## Crystals of space group P3m1 that contain antimony: band gap and lattice parameter a

For a first look at crystals of space group P3m1 that contain antimony, the table shows the band gap and lattice parameter a of 13 of them, as calculated with rVV10 in VASP 6.6.1. One column is different from the rest: the mean atomic mass follows from the formula and is not a calculated result.

```
crystal      band gap (eV)  a (Å)  mean atomic mass (u)
ScGe2SbS5              0.8   3.86                  52.5
ScGe2SbSe5             0.6   4.03                  78.5
InGeSb3S7              0.5   3.94                  64.8
ScGe2SbTe5             0.4   4.29                 105.6
GeBiSb3Te7             0.2   4.41                 128.3
GeBi3SbSe7             0.2   4.19                 114.5
AlB2Sb3                0.0   3.73                  69.0
Ga3InSbN3              0.0   3.25                  61.0
SnSbCl                 0.0   4.46                  92.0
AlGaSbN                0.0   3.21                  58.1
Bi5SbTe3Se3            0.0   4.40                 148.9
AlGaSbAs               0.0   4.26                  73.3
AlGe2SbTe5             0.0   4.26                 103.6
```

There is a tendency here: a larger lattice parameter a usually goes along with a higher mean atomic mass. SnSbCl and GeBi3SbSe7 go against this. With 4.46 Å, SnSbCl has the larger lattice parameter a (for GeBi3SbSe7 it is 4.19 Å), but the mean atomic mass of SnSbCl, 92.0 u, is lower than that of GeBi3SbSe7, 114.5 u. Look at the series ScGe2SbS5 3.86 Å, ScGe2SbSe5 4.03 Å, ScGe2SbTe5 4.29 Å. Only one element is swapped, each time for the next one down its group, and the lattice parameter a goes up every time.